### Crystals of three elements: Fermi velocity, degree of spin polarisation near the Fermi level and maximum atomic spin moment

The calculations used r2SCAN in the unnamed code and cover 9 crystals of three elements. For each, the table gives the Fermi velocity, degree of spin polarisation near the Fermi level and maximum atomic spin moment.

| crystal | mean Fermi velocity (×10⁵ m/s) | degree of spin polarisation (%) | max. spin moment of an atom (μB) |
|---|---|---|---|
| MnCuSb (half-Heusler) | 6.306 | 3.5 | 4.25 |
| CrMoC2 (P4/mmm) | 4.949 | 19.2 | 2.09 |
| MnRhSb (half-Heusler) | 5.755 | 3.8 | 4.03 |
| HfVGe2 (P4/mmm) | 2.975 | 51.7 | 1.39 |
| TmInAu2 (Heusler) | 1.923 | 81.3 | 1.57 |
| VZn2Ge (P4/mmm) | 4.845 | 32.8 | 1.63 |
| CoRu2Sn (Heusler) | 3.666 | 59.3 | 2.42 |
| Co2ReSi (Heusler) | 4.942 | 47.0 | 1.68 |
| TaAlCo2 (Heusler) | 4.962 | 100.0 | 1.17 |

The degree of spin polarisation near the Fermi level is highest for TaAlCo2 and lowest for MnCuSb. The degree of spin polarisation near the Fermi level mostly decreases as the maximum atomic spin moment increases, so a larger maximum atomic spin moment usually means a lower degree of spin polarisation near the Fermi level. A departure from this pattern appears for CoRu2Sn and VZn2Ge. The maximum atomic spin moment is larger for CoRu2Sn (2.42 μB) than for VZn2Ge (1.63 μB), yet the degree of spin polarisation near the Fermi level is higher for CoRu2Sn (59.3 %) than for VZn2Ge (32.8 %).